## Point defects in crystals that contain zirconium: computed defect formation energy and density of states near the Fermi level

The table below lists the defect formation energy and density of states near the Fermi level of 19 point defects in crystals that contain zirconium, calculated with PBE in SIESTA.

| crystal | crystal structure | defect | defect formation energy (eV) | DOS within 0.4 eV of the Fermi level (states/eV per atom) |
|---|---|---|---|---|
| ZrAlB4 | Pmmm | Zr-on-Al antisite, cell of 24 atoms | -3.0 | 0.171 |
| Zr4C3N | Pm-3m | C-on-N antisite, cell of 32 atoms | 2.2 | 0.204 |
| Zr5C2N3 | R-3m | Zr vacancy (site 3 of 3), cell of 39 atoms | 3.7 | 0.215 |
| ZrTaCN | P3m1 | C-on-N antisite, cell of 36 atoms | 1.8 | 0.225 |
| ZrTaC2 | P4/mmm | Ta vacancy, cell of 31 atoms | 5.8 | 0.238 |
| Zr3NbC4 | R-3m | Nb vacancy, cell of 31 atoms | 7.4 | 0.283 |
| ZrTiN2 | R-3m | Ti vacancy, cell of 27 atoms | 3.1 | 0.292 |
| Zr4MoC5 | R-3m | Mo-on-Zr antisite (site 1 of 2), cell of 30 atoms | 2.2 | 0.293 |
| ZrTiC2 | R-3m | Zr vacancy, cell of 27 atoms | 8.7 | 0.296 |
| Zr3TiN4 | P4/mmm | Zr vacancy (site 2 of 2), +0.75% biaxial strain in the (001) plane, cell of 31 atoms | 3.3 | 0.306 |
| ZrN | Cmcm | Zr vacancy, +2.25% biaxial strain in the (10-10) plane, cell of 31 atoms | 4.3 | 0.308 |
| ZrTa2C3 | P-3m1 | C vacancy (next to 3 Ta and 3 Zr), cell of 23 atoms | 1.1 | 0.313 |
| Zr2TiN3 | P-3m1 | Ti vacancy, cell of 23 atoms | 3.5 | 0.318 |
| ZrTi3Si3Ge | Pm | Ti-on-Zr antisite, cell of 32 atoms | 0.3 | 0.424 |
| ZrTiPTe2 | – | Te-on-P antisite (next to 4 Ti and 2 Zr), sheet, cell of 20 atoms | 1.8 | 0.495 |
| Zr3AlN | Cmcm | Zr vacancy (15-fold site), cell of 29 atoms | 3.6 | 0.637 |
| Zr3Ti2Si3 | P6_3/mcm | Ti vacancy, cell of 31 atoms | 3.2 | 0.642 |
| ZrMo2 | cubic Laves | Mo-on-Zr antisite, cell of 24 atoms | 1.8 | 0.719 |
| Zr2CuOs | P4/mmm | Os vacancy, cell of 31 atoms | 1.6 | 0.808 |

When defect formation energy is compared with density of states near the Fermi level, no clear pattern is found for these crystals. In terms of density of states near the Fermi level, the Os vacancy in Zr2CuOs comes out on top with 0.808 states/eV per atom, and the Zr-on-Al antisite in ZrAlB4 at the bottom with 0.171 states/eV per atom.

All defects are taken as neutral, with energies given relative to the pure elements as the source and sink of atoms.